For 21 point defects in crystals that contain molybdenum, the distance to the site's neighbours and substitution energy were computed with PET-MAD-S 1.6. The program used was UPET. The table summarises the results.

| crystal | crystal structure | defect | mean distance to neighbours (Å) | substitution energy (eV) |
|---|---|---|---|---|
| Mo | bcc | Pb-doped, cell of 32 atoms | 2.83 | 2.0 |
| GaMo3 | Pm-3n | Ge-doped, cell of 32 atoms | 2.77 | 0.2 |
| Mo3Si | Fm-3m | In-doped, cell of 32 atoms | 2.76 | 1.7 |
| TiTa4Mo5 | P4/mmm | V-doped, cell of 40 atoms | 2.73 | 0.0 |
| MoSi2 | P6_222 | Zr-doped, cell of 27 atoms | 2.68 | 0.4 |
| W2MoSi6 | C222 | Nb-doped, cell of 36 atoms | 2.63 | -0.3 |
| MoP2 | Cmc2_1 | Au-doped, cell of 36 atoms | 2.62 | 3.3 |
| MoP | WC type | Te-doped, −0.8% biaxial strain in the (0001) plane, cell of 36 atoms | 2.60 | 3.3 |
| Mo5SiB2 | I4/mcm | P-doped, cell of 32 atoms | 2.41 | 0.5 |
| TiMoCN | P3m1 | Si-doped, cell of 32 atoms | 2.38 | 2.1 |
| La2TiMoN4 | P-6m2 | C-doped, cell of 32 atoms | 2.37 | 2.5 |
| W2MoN3 | R32 | P-doped, cell of 24 atoms | 2.36 | 1.1 |
| NbMoN2 | P6_3/mmc | Hf-doped, cell of 32 atoms | 2.30 | -0.9 |
| WMoN2 | P6_3/mmc | Ta-doped, cell of 32 atoms | 2.26 | -1.3 |
| TaWMoN3 | P3m1 | Nb-doped, cell of 24 atoms | 2.22 | -0.1 |
| TaMo3N4 | P-6m2 | Nb-doped, cell of 32 atoms | 2.19 | -0.1 |
| TaW2MoN4 | P-3m1 | V-doped, cell of 32 atoms | 2.17 | -0.7 |
| TiMoC | P3m1 | N-doped, cell of 27 atoms | 2.11 | -1.2 |
| MoSi2C3 | P3m1 | N-doped, cell of 48 atoms | 2.00 | -1.6 |
| Re3MoO12 | Pmmm | Ta-doped, cell of 32 atoms | 1.95 | -3.8 |
| W3MoO12 | P4 | Ta-doped, cell of 32 atoms | 1.93 | -0.7 |

When we compare substitution energy and distance to the site's neighbours, we find that the two tend to rise together: a higher substitution energy mostly goes with a larger distance to the site's neighbours. The tendency does not hold for every pair. Compare C-doped La2TiMoN4 and Ge-doped GaMo3: C-doped La2TiMoN4 has the higher substitution energy (2.5 eV against 0.2 eV), while its distance to the site's neighbours is smaller (2.37 Å against 2.77 Å).

If we separate the 3 crystals that contain carbon from the rest, we find an average distance to the site's neighbours of 2.16 Å for this group and 2.43 Å for the remaining crystals. Among these crystals, the distance to the site's neighbours is largest for Pb-doped Mo and smallest for Ta-doped W3MoO12, with values of 2.83 Å and 1.93 Å respectively.

We treat only neutral defects, and we compute their energies for atoms exchanged with the pure elements.